### Crystals that contain rhenium compared by density and formation energy

For 11 crystals that contain rhenium, the density and formation energy below were calculated with rev-vdW-DF2 in CP2K. The column for mean atomic mass is derived from the formula alone.

```
crystal      structure  density (g/cm³)  mean atomic mass (u)  formation energy (eV/atom)
Re2N3F3             C2              7.8                 58.93                       -0.98
Ti2ReWS8          Pmm2              5.5                 60.19                       -1.11
Nb3ReSe4S4        P3m1              6.1                 75.75                       -0.85
ReSnSe2S2         P3m1              6.7                 87.83                       -0.11
NbReSe3S          P3m1              7.3                 91.35                       -0.56
TiReTe2S2         P3m1              6.8                 92.23                       -0.56
ReMoSe4         P2_1/m              7.8                 99.67                       -0.40
YRe2SiC           Cmcm             10.7                100.28                       -0.46
Y2Re4SiGeC2       Amm2             11.0                104.74                       -0.36
ReW2MoSe8           Pm              8.3                106.80                       -0.43
ReMoTe2Se2        P3m1              8.3                115.88                       -0.13
```

ReSnSe2S2 has the highest formation energy in the table (-0.11 eV/atom), and Ti2ReWS8 has the lowest (-1.11 eV/atom). Where the mean atomic mass is higher, the formation energy is mostly higher as well. Compare YRe2SiC and ReSnSe2S2: the mean atomic mass is 100.28 u against 87.83 u, the formation energy -0.46 eV/atom against -0.11 eV/atom, so YRe2SiC combines a higher mean atomic mass with a formation energy that is lower. Mean formation energy: -0.32 eV/atom for the 3 crystals that contain molybdenum, -0.62 eV/atom for the rest.